For 11 crystals that contain lithium, we calculated Young's modulus and elastic constant C44 with PET-OMAD-S as implemented in UPET, and the results are collected below.

```json
[
  {"crystal": "LiPd7", "structure": "Fm-3m", "Young's modulus (GPa)": 139, "C44 (GPa)": 79.6},
  {"crystal": "LiAg2Si", "structure": "Heusler", "Young's modulus (GPa)": 86, "C44 (GPa)": 62.8},
  {"crystal": "Li2AgSn", "structure": "Heusler", "Young's modulus (GPa)": 50, "C44 (GPa)": 46.7},
  {"crystal": "LiHg", "structure": "CsCl type", "Young's modulus (GPa)": 44, "C44 (GPa)": 32.9},
  {"crystal": "Li2MgCd", "structure": "F-43m", "Young's modulus (GPa)": 39, "C44 (GPa)": 29.8},
  {"crystal": "Li2Mg3As2Te", "structure": "P4/mmm", "Young's modulus (GPa)": 59, "C44 (GPa)": 16.8},
  {"crystal": "Li4In2CdPd", "structure": "R3m", "Young's modulus (GPa)": 53, "C44 (GPa)": 16.8},
  {"crystal": "Li2CuSb", "structure": "P6_3/mmc", "Young's modulus (GPa)": 72, "C44 (GPa)": 16.5},
  {"crystal": "Li3Mg", "structure": "Fm-3m", "Young's modulus (GPa)": 18, "C44 (GPa)": 14.8},
  {"crystal": "NaLiHgTe2", "structure": "P-4m2", "Young's modulus (GPa)": 31, "C44 (GPa)": 11.8},
  {"crystal": "KLiMgTe2", "structure": "I-4m2", "Young's modulus (GPa)": 19, "C44 (GPa)": 2.6}
]
```

For the elastic constant C44, the extremes are LiPd7 (79.6 GPa) and KLiMgTe2 (2.6 GPa). The elastic constant C44 and the Young's modulus move in the same direction for most of these crystals, with a higher elastic constant C44 generally meaning a higher Young's modulus. The tendency does not hold for LiHg and Li2CuSb. The elastic constant C44 is 32.9 GPa for LiHg and 16.5 GPa for Li2CuSb, while the Young's modulus is 44 GPa and 72 GPa respectively, so the Young's modulus of LiHg is lower. Among the crystals that contain tellurium, 3 in number, the mean elastic constant C44 is 10.4 GPa. For the other crystals it is 37.5 GPa.